We calculated the lattice parameter a, density of states near the Fermi level and formation energy of 6 crystals of space group P3m1 that contain molybdenum with AM05 in VASP. The table collects the results.

| crystal | a (Å) | DOS within 0.2 eV of the Fermi level (states/eV per atom) | formation energy (eV/atom) |
|---|---|---|---|
| TaNbMo | 4.50 | 0.904 | −0.0847 |
| TaWMo | 4.48 | 0.457 | −0.0988 |
| TiTaMo | 4.47 | 1.123 | −0.0871 |
| TaNbMo2P4 | 3.23 | 0.430 | −0.8964 |
| NbMoSiC | 2.97 | 0.685 | −0.2459 |
| WMoSiC | 2.95 | 0.348 | −0.1205 |

The crystals with a larger lattice parameter a mostly also have a higher formation energy. TaNbMo2P4 runs against this tendency: its lattice parameter a is larger than that of WMoSiC (3.23 Å vs. 2.95 Å), but its formation energy is lower (−0.8964 eV/atom vs. −0.1205 eV/atom).